### Computed volume per atom, minimum optical phonon frequency and maximum zone-centre phonon frequency without LO shift of crystals that contain silver

Let's look at 12 crystals that contain silver. We use LAMMPS with EAM to calculate their volume per atom, minimum optical phonon frequency and maximum zone-centre phonon frequency without LO shift, and the table sums them up.

| crystal | volume per atom (Å³) | min. optical phonon at Γ (cm⁻¹) | max. phonon at Γ, no LO shift (cm⁻¹) |
|---|---|---|---|
| Ag2Au5 (R-3m) | 16.87 | 23.7 | 149 |
| Co2CuAg3 (P2/m) | 14.48 | 59.0 | 229 |
| NiCu7Ag2Pt2 (Pmm2) | 12.90 | 61.7 | 252 |
| CoCuAg2 (P2/m) | 14.60 | 62.4 | 232 |
| Cu2AgPt (P2/m) | 13.65 | 64.7 | 249 |
| CoAg2 (CdI2 type) | 15.19 | 69.5 | 221 |
| Ni5Ag2 (C2/m) | 13.20 | 75.0 | 258 |
| CoCuAg2 (Pmm2) | 14.59 | 83.7 | 213 |
| CuAgAu2 (Heusler) | 15.84 | 91.6 | 153 |
| NiAg (WC type) | 14.54 | 95.0 | 226 |
| AgPt3 (Cu3Au type) | 15.06 | 103.6 | 188 |
| NiAg3 (I4/mmm) | 15.85 | 115.5 | 193 |

The table shows a clear tendency. Crystals whose volume per atom is larger mostly have a maximum zone-centre phonon frequency without LO shift that is lower. Take CoCuAg2 (P2/m) and NiAg. The volume per atom of CoCuAg2 (P2/m) is larger, 14.60 Å³ against 14.54 Å³, but its maximum zone-centre phonon frequency without LO shift, 232 cm⁻¹, is higher than that of NiAg, 226 cm⁻¹. Group the 3 crystals that contain platinum together, and their mean volume per atom comes to 13.87 Å³. The rest come to 15.02 Å³. Ag2Au5 has the largest volume per atom in the table, 16.87 Å³, and NiCu7Ag2Pt2 has the smallest, 12.90 Å³.